Change in volume per atom and distance to the site's neighbours of point defects in crystals that contain aluminium

The table below gathers 15 point defects in crystals that contain aluminium and gives their change in volume per atom and distance to the site's neighbours, all calculated with SevenNet-0+D3(BJ) in SevenNet.

\begin{tabular}{lrrrr}
\hline
crystal & crystal structure & defect & change in volume (\%) & mean distance to neighbours (Å) \\
\hline
AlAs & zinc blende & Mg-doped, cell of 32 atoms & 1.128 & 2.5627 \\
Al5GaN6 & P31m & 6.67\% Zn & 1.172 & 2.0088 \\
AlIn2N3 & P3m1 & S-doped, cell of 36 atoms & 2.779 & 2.4299 \\
Al2GaInSe6 & P1 & 25\% Ti & 0.419 & 2.4100 \\
Al4GaN5 & R3m & 20\% O & 4.497 & 1.9797 \\
AlGaIn2N4 & I-4 & Ti-doped, cell of 32 atoms & -1.609 & 1.9664 \\
GaAl3As4 & P-4m2 & Ni-doped, cell of 32 atoms & -1.522 & 2.3191 \\
ScAl2In2N5 & R3m & 16.7\% Cd & 3.329 & 2.2681 \\
Sc2AlInO6 & R3 & Sn-doped, cell of 40 atoms & -0.091 & 2.1358 \\
Al6Sb2As3P & Cm & Sn-doped, cell of 24 atoms & 1.905 & 2.6002 \\
AlN & R3m & Sn-doped, +2.25\% biaxial strain in the (111) plane, cell of 32 atoms & 1.550 & 2.0759 \\
GaAlN2 & P3m1 & 8.33\% Zn & 0.250 & 2.0082 \\
Al2Ga3N5 & I-4m2 & 25\% Zn & 1.846 & 2.0179 \\
ScAlGaN3 & P3m1 & Ti-doped, cell of 24 atoms & -2.202 & 2.1309 \\
AlIn5Sb6 & Cm & 20\% Cd & -0.903 & 2.7988 \\
\hline
\end{tabular}

The distance to the site's neighbours and the change in volume per atom show no clear connection in this table.